## Calculated distance to the site's neighbours and maximum gap near the Fermi level of point defects in crystals that contain aluminium

VASP was used with r2SCAN to calculate the distance to the site's neighbours and maximum gap near the Fermi level of the 9 point defects in crystals that contain aluminium tabulated below.

| crystal | crystal structure | defect | mean distance to neighbours (Å) | max. gap near the Fermi level (eV) |
|---|---|---|---|---|
| Al5GaSb6 | P3m1 | Zn-doped, cell of 36 atoms | 2.6357 | 0.725 |
| Al4C3 | R-3m | Ge-doped, cell of 28 atoms | 2.1366 | 1.005 |
| GaAlAs2 | Cm | S-doped, cell of 32 atoms | 2.4673 | 1.444 |
| Al2GaIn2P5 | R3m | Si-doped, cell of 30 atoms | 2.4217 | 1.448 |
| AlAs | zinc blende | Zn-doped, cell of 32 atoms | 2.4533 | 1.752 |
| ScAl3N4 | Pm-3m | 25% O | 2.1192 | 1.965 |
| AlAgSiO4 | I-4 | Ge-doped, cell of 35 atoms | 1.7651 | 2.460 |
| GaAlN2 | Cm | 25% Si | 1.7795 | 3.455 |
| YAlO3 | R32 | Ca-doped, cell of 40 atoms | 2.3635 | 4.791 |

There is a broad tendency for a larger distance to the site's neighbours to go with a smaller maximum gap near the Fermi level. The trend does not hold for Zn-doped AlAs and Ge-doped Al4C3. Although Zn-doped AlAs has the larger distance to the site's neighbours of the two (2.4533 Å versus 2.1366 Å), its maximum gap near the Fermi level of 1.752 eV is larger than that of Ge-doped Al4C3 (1.005 eV). Zn-doped Al5GaSb6 has the largest distance to the site's neighbours of all entries, at 2.6357 Å. At the other end is Ge-doped AlAgSiO4, with 1.7651 Å.